We calculated the band gap, electron affinity and surface energy of 11 films that contain sodium with PBE, using Quantum ESPRESSO, and collect the results in the table below.

```
crystal           crystal structure    film  band gap (eV)  electron affinity (eV)  surface energy (J/m²)
NaF(001)                  rock salt   4.7 Å           5.47                     1.3                   0.26
Na2ClF(110)                  P4/mmm   5.3 Å           5.10                     1.8                   0.08
NaCl(110)                 rock salt  14.1 Å           4.30                     2.0                   0.32
K2NaCl3(11-20)                P-3m1   6.5 Å           4.09                     1.7                   0.26
NaCuCl2(11-20)                 P3m1   6.1 Å           2.21                     2.6                   0.00
Na3PSe4(100)                P-42_1c  14.7 Å           1.37                     4.0                   0.21
NaS(11-20)                 P6_3/mmc   6.8 Å           1.27                     2.9                   0.39
NaSbSeS(11-20)                  R3m   6.1 Å           0.73                     4.0                   0.40
Na3Li3Sb2(11-20)               P3m1  10.1 Å           0.68                     2.7                   0.30
NaBiTe2(11-20)                 R-3m   6.8 Å           0.42                     4.1                   0.44
Na2La2Sb2O(100)                Imm2   9.4 Å           0.40                     2.8                   0.52
```

With a surface energy of 0.52 J/m², Na2La2Sb2O(100) stands at the upper end of the range, while NaCuCl2(11-20), at 0.00 J/m², marks the lower end. A larger band gap is, for most of the crystals, accompanied by a lower surface energy. Comparing NaF(001) and NaCuCl2(11-20) shows a deviation from this behaviour, since NaF(001) combines a larger band gap (5.47 eV against 2.21 eV) with a surface energy that is higher (0.26 J/m² against 0.00 J/m²). Separating the 4 crystals that contain chlorine from the rest gives mean values of the surface energy of 0.17 J/m² and 0.36 J/m², respectively.